### Data for crystals of two elements: mean nearest-neighbour distance and maximum atomic spin moment

This table holds calculated mean nearest-neighbour distance and maximum atomic spin moment for 7 crystals of two elements. I ran the calculations in VASP at the SOGGA level.

| crystal | structure | mean nearest-neighbour distance (Å) | max. spin moment of an atom (μB) |
|---|---|---|---|
| NiCu | P-6m2 | 2.45 | 0.7 |
| TiCo3 | Cu3Au type | 2.50 | 0.9 |
| TaCo5 | C2/m | 2.42 | 1.3 |
| Mn3Ge | P6_3/mmc | 2.48 | 1.5 |
| CoNi3 | Cu3Au type | 2.44 | 1.7 |
| CoO | rock salt | 2.07 | 2.4 |
| MnSe | NiAs type | 2.57 | 3.5 |

In this table the largest maximum atomic spin moment belongs to MnSe, with 3.5 μB, and the smallest maximum atomic spin moment to NiCu, with 0.7 μB. Sorting the crystals by mean nearest-neighbour distance does not bring their maximum atomic spin moment into any recognisable order.